# Calculated density of states near the Fermi level and net spin moment per atom for crystals of space group Amm2

So what's in the table: 7 crystals of space group Amm2, with density of states near the Fermi level and net spin moment per atom for each, worked out using PBEsol in FLEUR. Before any of this, the crystal structures were relaxed using PBE.

```
crystal      DOS within 0.2 eV of the Fermi level (states/eV per atom)  net moment per atom (μB)
FeCo                                                               0.9                     2.191
Fe2CoNiPd2                                                         0.8                     1.496
Fe5NiGeSn                                                          0.7                     1.448
Mn3Co3Sn2                                                          1.1                     1.409
Co5Ir                                                              1.1                     1.365
Mn5NiGeSn                                                          0.9                     1.108
Zr3CoPd2Ge3                                                        0.7                     0.000
```

Between net spin moment per atom and density of states near the Fermi level there's no clear relation in this table. The largest net spin moment per atom in the table belongs to FeCo, at 2.191 μB, and the smallest to Zr3CoPd2Ge3, at 0.000 μB.